Crystals that contain oxygen: volume per atom, density and formation energy

This table gives the volume per atom, density and formation energy of 17 crystals that contain oxygen. The figures were calculated, using SevenNet-l3i5 within SevenNet. Bear in mind that the mean atomic mass is a property of the formula alone and not an output of the calculations.

| crystal | volume per atom (Å³) | density (g/cm³) | mean atomic mass (u) | formation energy (eV/atom) |
|---|---|---|---|---|
| MgZnO2 (P4/mmm) | 9.95 | 5.079 | 30.4 | -2.0021 |
| GdAlGa2O6 (Cm) | 12.32 | 5.659 | 42.0 | -2.4538 |
| Zn2In2O5 (P6_3/mmc) | 13.47 | 6.032 | 48.9 | -1.4436 |
| Al4CO4 (Cmc2_1) | 12.68 | 2.676 | 20.4 | -2.3161 |
| Ba2SiO4 (I4/mmm) | 14.53 | 5.989 | 52.4 | -2.6172 |
| TlClO4 (F-43m) | 19.64 | 4.282 | 50.6 | -0.2454 |
| Ba2CeNbO6 (P4/mmm) | 16.26 | 6.165 | 60.4 | -2.9234 |
| Ba2CuO3 (Immm) | 17.59 | 6.078 | 64.4 | -1.9577 |
| BaTi2PbO6 (Imm2) | 13.32 | 6.683 | 53.6 | -2.6998 |
| ZrHfTiGeO8 (P2) | 12.87 | 5.572 | 43.2 | -2.8329 |
| ZrSiGe2O8 (P3) | 20.21 | 2.687 | 32.7 | -2.2647 |
| Zr3SiO8 (P-43m) | 10.89 | 5.459 | 35.8 | -3.1743 |
| Sr2TaAlO6 (R-3) | 12.15 | 6.547 | 47.9 | -3.0748 |
| PbZrO3 (Amm2) | 15.24 | 7.551 | 69.3 | -2.4276 |
| ScGaO3 (I4/mcm) | 10.56 | 5.118 | 32.5 | -2.3653 |
| Y5ScTa2O14 (C2/m) | 13.23 | 6.134 | 48.9 | -3.3207 |
| BaSc2NbO6 (R32) | 13.82 | 4.999 | 41.6 | -2.8520 |

- As a general trend, a crystal with a higher mean atomic mass tends to have a higher density too.
- Compare TlClO4 with GdAlGa2O6. The mean atomic mass is 50.6 u for TlClO4 and 42.0 u for GdAlGa2O6, so TlClO4 has the higher mean atomic mass, but its density is lower: 4.282 g/cm³ against 5.659 g/cm³.
- Although the atoms of TlClO4 are heavier, it is less dense than GdAlGa2O6. The reason is that they take up more room: the volume per atom is 19.64 Å³ for TlClO4 against 12.32 Å³ for GdAlGa2O6, and density is mean atomic mass divided by volume per atom.
- Although ZrSiGe2O8 and ScGaO3 are almost matched in mean atomic mass (32.7 u versus 32.5 u), they are well apart in density (2.687 g/cm³ versus 5.118 g/cm³).
- For the density, the extremes are PbZrO3 (7.551 g/cm³) and Al4CO4 (2.676 g/cm³), the former being the highest and the latter the lowest.